Computed ionisation energy and band gap for films that contain selenium

Table 1 lists the ionisation energy and band gap of 8 films that contain selenium, calculated at the PW91 level with PySCF. Structural relaxation had been carried out beforehand with PBEsol.

\begin{tabular}{lrrrr}
\hline
crystal & crystal structure & film & ionisation energy (eV) & band gap (eV) \\
\hline
CdSe(110) & – & 9 Å, Se at the surface & 5.7 & 1.48 \\
Cd2SeS(110) & – & 9 Å, S at the surface & 5.8 & 1.46 \\
Cd2TeSe(110) & – & 9 Å, Te at the surface & 5.2 & 1.36 \\
SnSe2(110) & I-42d & 8.2 Å & 5.9 & 1.13 \\
CdPbSe2(11-20) & R-3m & 8.3 Å & 4.9 & 1.01 \\
Hg2SeS(11-20) & P3m1 & 8.5 Å & 5.5 & 0.98 \\
GeSnTeSe(010) & R3m & 6.3 Å & 4.6 & 0.35 \\
Sn3Te2Se(10-10) & P-3m1 & 15.1 Å & 4.2 & 0.15 \\
\hline
\end{tabular}

At 5.9 eV, the ionisation energy of SnSe2(110) is the highest in the table. That of Sn3Te2Se(10-10), 4.2 eV, is the lowest. There is a clear tendency for the ionisation energy to be higher in crystals whose band gap is larger. One departure from this trend involves CdSe(110) and SnSe2(110): although the band gap of CdSe(110) is larger (1.48 eV versus 1.13 eV), its ionisation energy, 5.7 eV, is lower than that of SnSe2(110), 5.9 eV. For the 3 entries that contain tellurium, the mean ionisation energy is 4.7 eV, against 5.6 eV for the others.